# Table of mean nearest-neighbour distance and work function for films with (100) faces that contain arsenic

The table lists mean nearest-neighbour distance and work function for 12 films with (100) faces that contain arsenic, calculated with PBEsol in VASP.

| crystal | crystal structure | film | mean nearest-neighbour distance (Å) | work function (eV) |
|---|---|---|---|---|
| NiAs2(100) | Pnnm | 7.0 Å | 2.28 | 4.86 |
| LiMnAs(100) | P4/nmm | 3.8 Å | 2.39 | 3.43 |
| RuAs2(100) | Pnnm | 8.1 Å | 2.39 | 4.82 |
| Mn2As(100) | – | 7 Å, Mn at the surface | 2.41 | 4.14 |
| PdPtAs4(100) | P-1 | 16.7 Å | 2.42 | 4.80 |
| CaPd2AsP(100) | – | 9 Å, P at the surface | 2.49 | 4.08 |
| NbSiAs(100) | P4/nmm | 3.5 Å | 2.51 | 4.31 |
| TaAsP(100) | C2/m | 8.0 Å | 2.51 | 5.02 |
| TaSiAs(100) | P4/nmm | 5.2 Å | 2.58 | 4.70 |
| ZrHfAs4(100) | Pmn2_1 | 5.5 Å | 2.68 | 4.60 |
| Bi3SbAs2(100) | – | 11 Å, Sb at the surface | 2.77 | 4.11 |
| In5Bi3As2(100) | – | 12 Å, As at the surface | 2.88 | 4.26 |

The largest work function belongs to TaAsP(100), at 5.02 eV, and the smallest work function to LiMnAs(100), at 3.43 eV. The table shows no clear relation between work function and mean nearest-neighbour distance.